**Calculated density of states near the Fermi level and maximum atomic spin moment for crystals that contain sulfur**

Here you will find calculated values of the density of states near the Fermi level and maximum atomic spin moment for 15 crystals that contain sulfur. The calculations were done with PBEsol in GPAW. Structural relaxation was done beforehand with PBE+D3(BJ), and the values here were calculated on those structures. The mean atomic mass needs no calculation. It is given by the formula of each crystal.

| crystal | structure | DOS within 0.2 eV of the Fermi level (states/eV per atom) | mean atomic mass (u) | max. spin moment of an atom (μB) |
|---|---|---|---|---|
| VCrS4 | P-6m2 | 0.47 | 39 | 0.215 |
| VMoS4 | P-6m2 | 0.43 | 46 | 0.409 |
| V2SeS3 | P3m1 | 0.65 | 46 | 0.562 |
| Sc2CuSeS3 | P-6m2 | 0.43 | 47 | 0.000 |
| FeSbS4 | P-6m2 | 0.52 | 51 | 1.692 |
| TiVSe2S2 | P2/m | 0.61 | 53 | 0.000 |
| VWS4 | P-6m2 | 0.42 | 61 | 0.399 |
| TaFeS4 | P-6m2 | 0.64 | 61 | 1.419 |
| VBiS4 | P-6m2 | 0.72 | 65 | 0.694 |
| VSnSe2S2 | P3m1 | 0.38 | 65 | 1.130 |
| VMoSe3S | P3m1 | 0.39 | 69 | 0.585 |
| VWSe2S2 | P-6m2 | 0.46 | 76 | 0.556 |
| TaReS4 | P-6m2 | 0.70 | 83 | 0.000 |
| ReMoSe2S2 | P-6m2 | 0.52 | 84 | 0.000 |
| ReWSe2S2 | P-6m2 | 0.48 | 99 | 0.000 |

The maximum atomic spin moment neither rises nor falls steadily along VCrS4 0.215 μB, VMoS4 0.409 μB, VWS4 0.399 μB, even though only one element changes down a group. Knowing the maximum atomic spin moment of a crystal in this set does not tell you much about its mean atomic mass. V2SeS3 and VWSe2S2 have nearly the same maximum atomic spin moment (0.562 μB and 0.556 μB), but clearly different values of the mean atomic mass: 46 u and 76 u.